## Computed band gaps in crystals that contain boron

Calculations with WC, performed in Quantum ESPRESSO, provide the band gaps of the 8 crystals that contain boron gathered in the following table. Structural relaxation had been carried out beforehand with PBEsol, and these structures were used without change. The mean atomic mass is not a result of the calculations but follows directly from the chemical formula.

| crystal | mean atomic mass (u) | band gap (eV) |
|---|---|---|
| B3AsO6 (C2) | 20.3 | 4.6 |
| LiGeBO4 (I-4) | 22.1 | 4.6 |
| Al2B3P5 (Cm) | 24.1 | 0.4 |
| GaBP2 (R3m) | 35.6 | 0.3 |
| GaBAs2 (R3m) | 57.6 | 0.2 |
| LiGeBSe4 (I-4) | 58.0 | 1.7 |
| Co2PdB (Pnma) | 58.8 | 0.0 |
| HfB2 (P6/mmm) | 66.7 | 0.0 |

On the whole, the mean atomic mass is lower where the band gap is larger, although the trend is not strict. Among the departures from this tendency is LiGeBSe4. Its band gap of 1.7 eV exceeds the 0.3 eV of GaBP2, whereas its mean atomic mass (58.0 u) is higher than the 35.6 u found for GaBP2.